For 9 crystals that contain nickel, the densities of states near the Fermi level were calculated with LDA (VWN), using FLEUR. The results are given in the following table. Before these calculations, the structures were relaxed with PBE. The column for the mean atomic mass was determined by the formula of each compound, not by the calculations.

| crystal | structure | DOS within 0.2 eV of the Fermi level (states/eV per atom) | mean atomic mass (u) |
|---|---|---|---|
| TiAl2CoNi2 | P3m1 | 0.79 | 46 |
| NiPdSi2 | P2_1/m | 0.35 | 55 |
| Ni3HgC | Pm-3m | 0.81 | 78 |
| Al3Ga3Ni2Pt2 | Pm | 0.23 | 80 |
| AlTlNi2 | P4/mmm | 0.48 | 87 |
| Ti2NiCu3W2 | I4mm | 1.05 | 89 |
| In3Ni2 | P-3m1 | 0.36 | 92 |
| In4Ni3Pt | R3 | 0.42 | 104 |
| In2Ni2Bi | P3m1 | 0.55 | 111 |

The values in the table gave no indication that the mean atomic mass depended on the density of states near the Fermi level in a systematic way. The density of states near the Fermi level was highest for Ti2NiCu3W2, at 1.05 states/eV per atom, and lowest for Al3Ga3Ni2Pt2, at 0.23 states/eV per atom.